### Ionisation energy, electron affinity and mean nearest-neighbour distance of films that contain phosphorus

This entry collects the ionisation energy, electron affinity and mean nearest-neighbour distance of 9 films that contain phosphorus. All values come from PBEsol calculations run in VASP.

```
crystal	crystal structure	film	ionisation energy (eV)	electron affinity (eV)	mean nearest-neighbour distance (Å)
AlInP2(11-20)	R3m	4.0 Å	5.74	3.8	2.351
Al4GaP5(100)	Imm2	7.7 Å	5.69	4.4	2.333
Al3In2P5(100)	Imm2	8.0 Å	5.60	4.2	2.379
AlInAsP(11-20)	R3m	6.1 Å	5.35	4.9	2.414
CdSnAsP(11-20)	R3m	4.2 Å	5.34	4.2	2.479
Ga3SbP2(11-20)	P3m1	4.0 Å	5.30	3.8	2.345
Ga2AsP(100)	Pmn2_1	7.9 Å	5.15	4.1	2.359
ZnP2(001)	P4_12_12	9.2 Å	5.06	3.7	2.220
GaIn2As2P(010)	Imm2	6.2 Å	4.88	4.8	2.517
```

- The electron affinity ranges from 3.7 eV for ZnP2(001) to 4.9 eV for AlInAsP(11-20).
- Sorting the table by mean nearest-neighbour distance shows the electron affinity changing in the same direction in most cases, if not in all.
- Among the crystals that break the pattern are Ga2AsP(100) and Al4GaP5(100), where a larger mean nearest-neighbour distance for Ga2AsP(100) (2.359 Å against 2.333 Å) goes with a smaller electron affinity (4.1 eV against 4.4 eV).